### Crystals that contain bismuth: calculated effective hole mass, volume per atom, effective electron mass and density

The following table reports the effective hole mass, volume per atom, effective electron mass and density of 14 crystals that contain bismuth. All values were computed at the r2SCAN level with VASP.

| crystal | structure | hole mass (mₑ) | volume per atom (Å³) | electron mass (mₑ) | density (g/cm³) |
|---|---|---|---|---|---|
| Ba2BiSbO6 | Fm-3m | 0.65 | 15.80 | 0.33 | 7.37 |
| ScBiO3 | R3m | 2.53 | 14.76 | 0.34 | 6.79 |
| Cs2AgBiI2Br4 | I4/mmm | 0.34 | 39.24 | 0.27 | 4.89 |
| Bi2Cl5F | I4/mmm | 0.14 | 35.96 | 0.19 | 3.55 |
| ScBiO3 | P-3m1 | 1.02 | 13.27 | 0.56 | 7.56 |
| Ge2Bi2Se5 | Cm | 0.38 | 28.17 | 0.17 | 6.27 |
| Cs2AgBiI5Br | I4mm | 0.36 | 43.36 | 0.23 | 4.97 |
| LiTi2BiO6 | R3 | 2.08 | 11.44 | 1.60 | 5.92 |
| NaLiHf4Bi2O12 | Pm | 0.96 | 12.82 | 0.88 | 8.76 |
| KLiBi2O6 | R32 | 2.80 | 13.68 | 1.01 | 6.80 |
| Li2BiSbO4 | Pmma | 0.58 | 13.17 | 0.29 | 6.44 |
| GaBiSeO6 | P312 | 0.57 | 12.07 | 0.77 | 6.94 |
| K3Bi | Fm-3m | 0.36 | 39.78 | 0.10 | 3.40 |
| NaMnBi | P4/nmm | 0.25 | 26.19 | 1.00 | 6.06 |

For most of the crystals, a larger effective hole mass goes together with a smaller volume per atom. An exception is ScBiO3 (R3m): its effective hole mass (2.53 mₑ) is larger than that of GaBiSeO6 (0.57 mₑ), yet its volume per atom (14.76 Å³) is larger than that of GaBiSeO6 (12.07 Å³). The trend is also broken by Cs2AgBiI5Br relative to Bi2Cl5F: despite a larger effective hole mass (0.36 mₑ versus 0.14 mₑ), Cs2AgBiI5Br shows a volume per atom of 43.36 Å³, which is larger than the 35.96 Å³ of Bi2Cl5F. The largest effective hole mass in the table is that of KLiBi2O6, at 2.80 mₑ, whereas Bi2Cl5F, at 0.14 mₑ, has the smallest. The mean effective hole mass is 1.40 mₑ for the 8 crystals that contain oxygen and 0.30 mₑ for the rest of the set.